The band gap and formation energy given here for 11 crystals that contain barium came from r2SCAN calculations run in GPAW 26.7.0. Mean atomic masses were taken from the formulas, not from the calculations.

| crystal | structure | mean atomic mass (u) | band gap (eV) | formation energy (eV/atom) |
|---|---|---|---|---|
| Ba2ZrHfO6 | Fm-3m | 64.04 | 3.9 | -3.616 |
| BaSrHfTiO6 | Pmm2 | 54.73 | 3.0 | -3.505 |
| Ba3TiSn2O9 | P4/mmm | 56.08 | 2.2 | -2.755 |
| BaCuO2 | Cmmm | 58.22 | 0.0 | -1.697 |
| Ba2MgWSe6 | Fm-3m | 95.66 | 0.0 | -1.229 |
| Ba2Sb | I4/mmm | 132.14 | 0.0 | -1.071 |
| BaLiP | P-6m2 | 58.41 | 1.0 | -1.056 |
| BaPtSn | P2_13 | 150.37 | 0.0 | -0.953 |
| Ba3Al2Pb2 | Immm | 125.76 | 0.0 | -0.598 |
| BaGa2Au3 | P-3m1 | 144.61 | 0.0 | -0.512 |
| BaSi2 | P6/mmm | 64.50 | 0.0 | -0.378 |

A larger band gap tended to go with a lower formation energy in this table. BaLiP and BaCuO2 did not fit this. The band gap of BaLiP was larger (1.0 eV against 0.0 eV), but its formation energy, -1.056 eV/atom, was higher than the -1.697 eV/atom of BaCuO2. The 4 crystals that contain oxygen had a mean formation energy of -2.893 eV/atom, the others one of -0.828 eV/atom. The formation energy was highest for BaSi2 and lowest for Ba2ZrHfO6, with values of -0.378 eV/atom and -3.616 eV/atom.

Calculations of this kind do not show whether a crystal can be made, and some of the crystals here exist only on paper.